Table: minimum direct gap and mean nearest-neighbour distance, crystals that contain carbon

The table lists minimum direct gap and mean nearest-neighbour distance for 9 crystals that contain carbon, all calculated with HSE06+D3 in VASP.

```json
[
  {"crystal": "H4CN2O (P2_1/c)", "minimum direct gap (eV)": 6.357, "mean nearest-neighbour distance (Å)": 1.092},
  {"crystal": "CO2 (R-3c)", "minimum direct gap (eV)": 8.462, "mean nearest-neighbour distance (Å)": 1.162},
  {"crystal": "CO2 (Pnma)", "minimum direct gap (eV)": 8.440, "mean nearest-neighbour distance (Å)": 1.162},
  {"crystal": "ZnH6C2 (P2_1/c)", "minimum direct gap (eV)": 5.667, "mean nearest-neighbour distance (Å)": 1.187},
  {"crystal": "HgH6C2 (P2_1/c)", "minimum direct gap (eV)": 5.376, "mean nearest-neighbour distance (Å)": 1.204},
  {"crystal": "CdH6C2 (P2_1/c)", "minimum direct gap (eV)": 5.054, "mean nearest-neighbour distance (Å)": 1.208},
  {"crystal": "AuCN (P6mm)", "minimum direct gap (eV)": 2.925, "mean nearest-neighbour distance (Å)": 1.414},
  {"crystal": "C5Cl4 (P2_1/c)", "minimum direct gap (eV)": 3.080, "mean nearest-neighbour distance (Å)": 1.529},
  {"crystal": "CS2 (Pbcn)", "minimum direct gap (eV)": 4.105, "mean nearest-neighbour distance (Å)": 1.542}
]
```

Range of mean nearest-neighbour distance: from 1.092 Å for H4CN2O up to 1.542 Å for CS2. Most crystals with a larger mean nearest-neighbour distance have a smaller minimum direct gap, but the trend is not strict. Compare CS2 with AuCN: CS2 has the larger mean nearest-neighbour distance (1.542 Å against 1.414 Å) but the larger minimum direct gap (4.105 eV against 2.925 eV). Replacing one element by the next one down its group does not change the mean nearest-neighbour distance in one direction: ZnH6C2 1.187 Å, CdH6C2 1.208 Å, HgH6C2 1.204 Å.